This table lists the band gap and ionisation energy of 8 films with (001) faces, as calculated with r2SCAN in VASP.

| crystal | crystal structure | film | band gap (eV) | ionisation energy (eV) |
|---|---|---|---|---|
| Na4ZnCdS4(001) | I222 | 5.4 Å | 2.82 | 5.069 |
| Si(001) | diamond | 5.4 Å, H-capped | 2.27 | 5.557 |
| NbAlO4(001) | C2/m | 18.5 Å | 3.66 | 7.162 |
| PbTe(001) | rock salt | 19.3 Å | 1.32 | 4.782 |
| CaI2(001) | Pnnm | 9.1 Å | 4.37 | 6.519 |
| CdSb(001) | Pbca | 8.5 Å | 1.04 | 4.726 |
| HfSe2(001) | P2_1/c | 6.6 Å | 1.72 | 6.435 |
| CaSO4(001) | Cmcm | 3.5 Å | 5.63 | 7.163 |

The highest ionisation energy in the table belongs to CaSO4(001) (7.163 eV), the lowest to CdSb(001) (4.726 eV). Crystals with a higher ionisation energy mostly have a larger band gap as well.

HfSe2(001) and Na4ZnCdS4(001) go against this tendency. The ionisation energy of HfSe2(001) is higher (6.435 eV against 5.069 eV), but its band gap is smaller (1.72 eV against 2.82 eV). The ionisation energy of NbAlO4(001) is 7.162 eV, close to the 7.163 eV of CaSO4(001), yet the band gap is 3.66 eV against 5.63 eV.